The table lists the lattice parameter a, minimum optical phonon frequency and lattice parameter b of 6 crystals of space group Pmc2_1, calculated with PET-OMat-S+D3(BJ) in UPET. The mean atomic mass follows from the formula alone and was not calculated.

```
crystal,a (Å),mean atomic mass (u),min. optical phonon at Γ (cm⁻¹),b (Å)
W2TeS3,3.2375,99,23.17,5.5700
MgZnO2,3.2819,30,97.63,5.6373
W2TeSe3,3.3373,122,20.70,5.7668
Ti2NiPtSi2,3.6971,68,104.74,7.1358
Hg2SeS,4.2685,128,19.29,7.4101
GaInSb2,4.4716,107,25.97,7.7424
```

In most cases, a crystal with a higher minimum optical phonon frequency has a lower mean atomic mass. Compare Ti2NiPtSi2 and MgZnO2: the minimum optical phonon frequency of Ti2NiPtSi2 is higher (104.74 cm⁻¹ against 97.63 cm⁻¹), but its mean atomic mass is higher (68 u against 30 u). At 104.74 cm⁻¹, the minimum optical phonon frequency of Ti2NiPtSi2 is the highest in the table. At 19.29 cm⁻¹, that of Hg2SeS is the lowest.